For 14 crystals that contain nitrogen I calculated the mean nearest-neighbour distance and density of states near the Fermi level with PBEsol in Quantum ESPRESSO. The results are in the table that follows.

```
crystal            mean nearest-neighbour distance (Å)  DOS within 0.2 eV of the Fermi level (states/eV per atom)
Ti3NO2 (P-3m1)                                  2.0912                                                       0.52
Ta2Nb2CN3 (P3m1)                                2.2148                                                       0.52
Nb4CN3 (Pm-3m)                                  2.1976                                                       0.50
Hf2Mo3N5 (I4/mmm)                               2.1314                                                       0.46
Ta2V3CN4 (Cm)                                   2.0764                                                       0.46
NbCrN (P4/nmm)                                  2.0441                                                       0.38
Ta3Nb3CN2 (P3m1)                                2.1607                                                       0.38
ZrHfNb2N4 (Pmm2)                                2.2088                                                       0.36
Mg3CdN (Pm-3m)                                  2.3422                                                       0.32
GaN (WC type)                                   2.1561                                                       0.26
GaAsN2 (P-4m2)                                  2.0147                                                       0.23
Zr2AlN3 (I4/mmm)                                2.1155                                                       0.20
AlGaAsN (Cm)                                    2.0672                                                       0.16
AlIn2As2N (Imm2)                                2.3222                                                       0.09
```

Mg3CdN has the largest mean nearest-neighbour distance in the table, at 2.3422 Å, and GaAsN2 the smallest mean nearest-neighbour distance, at 2.0147 Å. I see no clear relation between mean nearest-neighbour distance and density of states near the Fermi level in this table.